# Table of density and volume per atom: crystals of space group P4/mmm

We calculated the density and volume per atom of 18 crystals of space group P4/mmm with HSE06 in the unnamed code and give the results in the table. The mean atomic mass is read off the formula, so it does not depend on the calculations.

```
crystal	density (g/cm³)	mean atomic mass (u)	volume per atom (Å³)
AgPt5	19.4	180.5	15.484
Pt3Ru	19.5	171.6	14.626
CuPt3	18.8	162.2	14.362
AgPt	15.5	151.5	16.221
Pt2B	17.3	133.7	12.817
Cd4CuPt	9.1	118.0	21.433
In2Ru	8.8	110.2	20.899
Ti5Ir3	11.3	102.0	15.034
In2Cu	7.5	97.7	21.718
Nb5Mo3	9.3	94.0	16.744
In2SeS	6.0	85.2	23.750
GaInP2	5.4	61.6	18.823
NbAl	6.0	59.9	16.552
Al2CoRu	7.3	53.5	12.232
NbMoSi4	6.0	50.2	13.857
Al5Ag	4.1	40.5	16.489
Al4CoNi	4.2	37.6	14.769
Al2PN	3.3	24.7	12.322
```

Sorted by mean atomic mass, the crystals show no clear pattern in their volumes per atom. The 4 crystals that contain indium have a mean volume per atom of 21.297 Å³, the others one of 15.210 Å³.